Crystals with the cubic Laves structure: Debye temperature, elastic constant C12 and lattice parameter a

Below are 11 crystals with the cubic Laves structure. The columns give their Debye temperature, elastic constant C12 and lattice parameter a. These values come from PET-MAD-S 1.6 calculations in UPET. Mean atomic mass is taken from the formula. It is not part of the computed results.

| crystal | elastic Debye temperature (K) | C12 (GPa) | mean atomic mass (u) | a (Å) |
|---|---|---|---|---|
| Au2Bi | 131.9 | 104.9 | 201 | 8.0383 |
| CdPd2 | 210.8 | 112.0 | 108 | 7.4394 |
| SrPd2 | 231.8 | 77.1 | 100 | 7.8571 |
| TaNb2 | 241.9 | 130.9 | 122 | 7.6141 |
| LaRh2 | 260.6 | 116.5 | 115 | 7.6672 |
| CaPd2 | 270.4 | 85.3 | 84 | 7.6924 |
| YPt2 | 279.9 | 117.1 | 160 | 7.6385 |
| ZrV2 | 283.9 | 76.9 | 64 | 7.3777 |
| TaV2 | 369.7 | 110.1 | 94 | 7.0999 |
| NbZn2 | 401.0 | 70.1 | 75 | 7.0816 |
| ZrAl2 | 585.2 | 37.9 | 48 | 7.4775 |

Crystals with a higher elastic constant C12 mostly have a higher mean atomic mass as well. This is a tendency, not a strict rule. LaRh2 and Au2Bi go against this tendency. LaRh2 has the higher elastic constant C12, 116.5 GPa against 104.9 GPa. Yet its mean atomic mass is lower, 115 u against 201 u. The elastic constant C12 ranges from 37.9 GPa to 130.9 GPa. The low end is ZrAl2. The high end is TaNb2.